Density of states near the Fermi level and mean nearest-neighbour distance of sheets that contain tantalum

The following table contains calculated values of the density of states near the Fermi level and mean nearest-neighbour distance for 9 sheets that contain tantalum. The calculations were carried out in GPAW 26.7.0 with PBE+D3(BJ).

\begin{tabular}{lrrr}
\hline
crystal & form & DOS within 0.2 eV of the Fermi level (states/eV per atom) & mean nearest-neighbour distance (Å) \\
\hline
Ta2WS6 & single layer & 0.541 & 2.4335 \\
TaSe2 & turned 180°, Se over a hollow & 0.782 & 2.5959 \\
HfTaTe2Se2 & 2 layers & 0.494 & 2.6821 \\
Ta2NiSe5 & single layer & 0.213 & 2.4692 \\
ZrHfTaS6 & single layer & 0.314 & 2.5022 \\
TaNb2Se6 & 2 layers & 0.515 & 2.5635 \\
Zr3TaSe8 & 2 layers & 0.309 & 2.6423 \\
TaMo3Te7Se & single layer & 0.326 & 2.7165 \\
TaBiSe2S2 & 2 layers & 0.231 & 2.5477 \\
\hline
\end{tabular}

TaMo3Te7Se is found to have the largest mean nearest-neighbour distance in the table (2.7165 Å), while Ta2WS6 has the smallest (2.4335 Å). In this set of crystals, the density of states near the Fermi level shows no clear dependence on the mean nearest-neighbour distance.